Lattice parameter b and mean nearest-neighbour distance for crystals of space group C2/m that contain bismuth: calculated values

Listed below are 6 crystals of space group C2/m that contain bismuth with their lattice parameter b and mean nearest-neighbour distance. All values were calculated with vdW-DF-C09 in SIESTA 5.4.2.

| crystal | b (Å) | mean nearest-neighbour distance (Å) |
|---|---|---|
| BiSeS | 4.10 | 2.6025 |
| In2Ni3Bi2 | 4.18 | 2.6717 |
| AgBiCl4 | 4.02 | 2.7306 |
| GeSnBi4Se8 | 4.16 | 2.8775 |
| BiSbTe3 | 4.36 | 3.0737 |
| BiSbTe4 | 4.64 | 3.1102 |

The mean nearest-neighbour distance and the lattice parameter b broadly rise together: the crystals with a larger mean nearest-neighbour distance mostly have a larger lattice parameter b. Against this tendency, AgBiCl4 has a larger mean nearest-neighbour distance than BiSeS (2.7306 Å against 2.6025 Å) and still a smaller lattice parameter b (4.02 Å against 4.10 Å). Of all crystals listed, BiSbTe4 has the largest lattice parameter b, at 4.64 Å, and AgBiCl4 the smallest, at 4.02 Å.